Calculated surface energy and mean nearest-neighbour distance of 10 films with (001) faces. Method PET-MAD-S 1.6, program UPET.

```
crystal	crystal structure	film	surface energy (J/m²)	mean nearest-neighbour distance (Å)
W3Mo4(001)	C2/m	10.5 Å	3.36	2.6192
NbW(001)	P2_1/m	10.6 Å	2.87	2.6694
GaAu(001)	Pnma	12.6 Å	0.91	2.6016
PtSn4(001)	Ccce	13.1 Å	0.60	2.6969
ScSb(001)	rock salt	5.9 Å	0.58	2.9152
BaO(001)	rock salt	11.2 Å	0.43	2.5880
LaTe(001)	rock salt	12.8 Å	0.40	3.1920
BaCl2(001)	Pnma	14.0 Å	0.32	3.0772
Cs2Te(001)	Pnma	22.8 Å	0.20	3.7490
Cs2AgF4(001)	I4/mmm	14.8 Å	0.14	2.4368
```

The largest mean nearest-neighbour distance belongs to Cs2Te(001) at 3.7490 Å, the smallest mean nearest-neighbour distance to Cs2AgF4(001) at 2.4368 Å. Between mean nearest-neighbour distance and surface energy there is no clear trend in these data.